# Crystals that contain carbon: density, formation energy and mean nearest-neighbour distance

The data set contains 10 crystals that contain carbon. For each, the density, formation energy and mean nearest-neighbour distance were calculated with PBE, using VASP.

```
crystal            density (g/cm³)  formation energy (eV/atom)  mean nearest-neighbour distance (Å)
Hf6CN5 (C2/m)                 13.5                     -1.6634                                2.256
Ge2Pb5C (Pm)                   8.5                      0.4847                                2.543
Mo6C5 (C2/m)                   8.4                     -0.0179                                2.078
HfNb2SiC2 (P3m1)               8.4                     -0.6195                                2.301
HfSi2Ge2C (Cm)                 6.0                      0.1560                                2.115
TiVC2 (R-3m)                   5.3                     -0.7061                                2.108
Ti8V2C3N3 (P3m1)               5.1                     -0.9691                                2.203
Si6Ge4SnPbC4 (Pm)              5.0                      0.4075                                2.080
SiGeCSO (Cc)                   3.1                     -0.4949                                1.820
Si2CO6 (C222)                  2.6                     -2.0779                                1.489
```

Within the table, the density is highest for Hf6CN5, at 13.5 g/cm³, and lowest for Si2CO6, at 2.6 g/cm³. Crystals with a larger mean nearest-neighbour distance tend to have a higher density as well, although the relation is not strict. Ti8V2C3N3 and Mo6C5 run against the tendency: with a mean nearest-neighbour distance of 2.203 Å against 2.078 Å, Ti8V2C3N3 has the larger mean nearest-neighbour distance, whereas its density, 5.1 g/cm³ against 8.4 g/cm³, is lower.